## Computed defect formation energy, maximum shift of a host atom and gap between filled and empty levels for point defects in crystals that contain mercury

For 8 point defects in crystals that contain mercury, the defect formation energy, maximum shift of a host atom and gap between filled and empty levels were calculated in Quantum ESPRESSO with PBE, and the table collects the results.

```
crystal     crystal structure                                                                       defect  defect formation energy (eV)  max. shift of a host atom (Å)  gap between filled and empty levels (eV)
Cs4CdHgTe2               R-3m  Hg-on-Cd antisite, −2% biaxial strain in the (0001) plane, cell of 32 atoms                         -0.58                           0.01                                      1.69
ZnCdHgS3                 P3m1                                          Cd-on-Hg antisite, cell of 24 atoms                         -1.04                           0.02                                      0.63
ZnHgSeS                   R3m                                           Se-on-S antisite, cell of 28 atoms                          0.07                           0.11                                      0.10
K4HgP2                   R-3m                                                 Hg vacancy, cell of 27 atoms                          2.76                           0.17                                      0.00
CdHgSeS                  P3m1                                                 Cd vacancy, cell of 35 atoms                          3.18                           0.21                                      0.00
CdHgTeSe                 Pmm2                                            Cu interstitial, cell of 33 atoms                          1.13                           0.23                                      0.00
Zn4CdHgTe6               P3m1                            Hg-on-Te antisite (site 1 of 6), cell of 36 atoms                          2.71                           0.28                                      0.00
Cs2HgPdI6              I4/mmm                                                 Hg vacancy, cell of 39 atoms                          1.36                           0.63                                      0.30
```

On the whole, the defect formation energy fell as the gap between filled and empty levels rose, though not in every case. A counterexample was the Hg-on-Cd antisite in Cs4CdHgTe2 compared with the Cd-on-Hg antisite in ZnCdHgS3. Its gap between filled and empty levels of 1.69 eV exceeded the 0.63 eV of the Cd-on-Hg antisite in ZnCdHgS3, but its defect formation energy of -0.58 eV was higher than the -1.04 eV of the Cd-on-Hg antisite in ZnCdHgS3. All defects were treated as neutral, with energies referred to exchange of atoms with the pure elements.